Lead-doped crystals, calculated distance to the site's neighbours and maximum gap near the Fermi level

The table below lists distance to the site's neighbours and maximum gap near the Fermi level for 9 lead-doped crystals, calculated with PBEsol in VASP.

```
crystal	crystal structure	defect	mean distance to neighbours (Å)	max. gap near the Fermi level (eV)
Li3Sb	P6_3/mmc	Pb-doped, cell of 24 atoms	3.1124	0.54
CdS	zinc blende	Pb-doped, cell of 32 atoms	2.7832	0.91
SrTiO3	cubic perovskite	Pb-doped, cell of 35 atoms	2.7783	1.85
SrZrO3	Pnma	Pb-doped, cell of 40 atoms	2.7573	3.43
Sc2S3	Fddd	Pb-doped, cell of 40 atoms	2.7144	0.53
Sc3In2N5	C2/m	Pb-doped, cell of 30 atoms	2.3914	0.89
Ba2SiO4	Pnma	Pb-doped, cell of 28 atoms	2.3708	3.97
Sc3InN4	I4/mmm	Pb-doped, cell of 32 atoms	2.3494	0.26
ScAl3N4	P3m1	Pb-doped, cell of 32 atoms	2.2557	1.68
```

In this table, maximum gap near the Fermi level and distance to the site's neighbours show no clear relation. Of all entries, Pb-doped Li3Sb shows the largest distance to the site's neighbours and Pb-doped ScAl3N4 the smallest: 3.1124 Å against 2.2557 Å. Averaged over the 3 crystals that contain nitrogen, distance to the site's neighbours is 2.3322 Å. Over the other crystals it is 2.7527 Å.